### Calculated maximum gap near the Fermi level, distance to the site's neighbours and change in volume per atom of point defects in crystals that contain calcium

Calculations with r2SCAN in the unnamed code provide the maximum gap near the Fermi level, distance to the site's neighbours and change in volume per atom of the 10 point defects in crystals that contain calcium shown in the table below.

```
crystal,crystal structure,defect,max. gap near the Fermi level (eV),mean distance to neighbours (Å),change in volume (%)
CaWO4,I4_1/a,10% Mg,4.49,2.352,-1.6
CaF2,fluorite,7.69% Nb,6.28,2.319,-0.7
Ba2CaWO6,I4/m,"K-doped, cell of 30 atoms",3.29,3.017,0.2
SrCaTi2O6,I-42m,"Na-doped, cell of 40 atoms",2.54,2.674,0.3
CaLa2S4,I-42d,"Se-doped, cell of 28 atoms",2.46,3.165,0.8
CaTiO3,Pnma,"Ta-doped, cell of 40 atoms",2.96,1.975,1.3
CaTa4O11,P6_322,"Se-doped, cell of 32 atoms",2.38,2.588,2.3
Ca2NbBiO6,Amm2,"La-doped, cell of 40 atoms",1.35,2.372,2.5
Ca2Mg4AsN3,Cm,"La-doped, cell of 30 atoms",0.29,2.822,5.1
CaMoO4,I4_1/a,"S-doped, cell of 24 atoms",2.55,2.173,6.1
```

Crystals with a larger change in volume per atom tend, on the whole, to have a smaller maximum gap near the Fermi level. S-doped CaMoO4 departs from this tendency. Its change in volume per atom is larger than that of Se-doped CaTa4O11 (6.1 % against 2.3 %), yet its maximum gap near the Fermi level is larger (2.55 eV against 2.38 eV). A similar exception is presented by Ta-doped CaTiO3 and Na-doped SrCaTi2O6. Of the two, Ta-doped CaTiO3 has the larger change in volume per atom (1.3 % and 0.3 %, respectively), while its maximum gap near the Fermi level of 2.96 eV is nonetheless larger than the value of 2.54 eV obtained for Na-doped SrCaTi2O6.